# On the volume per atom, formation energy and density of crystals of space group R-3m

In this table you will find 14 crystals of space group R-3m. I computed their volume per atom, formation energy and density with PBE, running the unnamed code. Unlike the other values, the mean atomic mass follows from the chemical formula and not from the calculations.

```
crystal    mean atomic mass (u)  volume per atom (Å³)  formation energy (eV/atom)  density (g/cm³)
K4ZnAs2                    53.1                 37.50                     −0.4626              2.4
GdYBi2                    166.0                 32.30                     −0.9264              8.5
AgAuPdBi                  155.1                 19.81                     −0.0431             13.0
GaPd3Pb2                  133.9                 19.48                     −0.2955             11.4
Pd3GeSn2                  104.9                 18.64                     −0.3176              9.3
CuPdGe4                    76.7                 18.09                     −0.0497              7.0
Li2Pd3C8S                  32.9                 16.48                      1.4622              3.3
Al4Ni3Ag                   49.0                 13.61                     −0.2662              6.0
Y3GaN4                     49.1                 13.49                     −1.2005              6.0
Ni4Pd                      68.2                 11.97                      0.0642              9.5
Ta5W2C7                    96.9                 11.00                     −0.4062             14.6
NaFeO2                     27.7                 10.97                     −1.3458              4.2
TaNb6N7                    59.7                 10.81                     −0.9424              9.2
B6As                       20.0                  9.31                     −0.1734              3.6
```

I find the highest density for Ta5W2C7, at 14.6 g/cm³, and the lowest for K4ZnAs2, at 2.4 g/cm³. If I compare two crystals from the table, the one with the higher mean atomic mass more often than not has the higher density. Compare GdYBi2 and Ta5W2C7. The mean atomic mass is 166.0 u for GdYBi2 and 96.9 u for Ta5W2C7, the density 8.5 g/cm³ and 14.6 g/cm³. Here the crystal with the higher mean atomic mass has the lower density, contrary to the trend. The heavier atoms of GdYBi2 would suggest a higher density, but they occupy more room (32.30 Å³ per atom against 11.00 Å³ for Ta5W2C7). That is what makes GdYBi2 the less dense of the two.